## Elemental crystals compared by Poisson's ratio, elastic constant C33 and elastic constant C13

Each of the 8 elemental crystals in the table has its Poisson's ratio, elastic constant C33 and elastic constant C13 listed, as calculated with PBE in GPAW 26.7.0.

```
crystal  structure  Poisson's ratio  C33 (GPa)  C13 (GPa)
Cu             hcp           0.3431        245       85.4
Cu             fcc           0.3397        175      124.2
Ti             hcp           0.3333        190       77.0
Se          P3_121           0.2238         73       10.7
Te          P3_121           0.2130         66       20.7
Si             R-3           0.1871        137       39.3
Te          P3_221           0.2126         65       20.3
Rh             hcp           0.3215        430      172.5
```

In most pairs, the crystal with the higher Poisson's ratio also has the higher elastic constant C33. The tendency does not hold for Cu (fcc) and Rh. The Poisson's ratio of Cu (fcc) is higher, at 0.3397 against 0.3215, but its elastic constant C33 is lower: 175 GPa against 430 GPa. Cu (hcp) tops the table in Poisson's ratio with 0.3431, while Si comes last with 0.1871.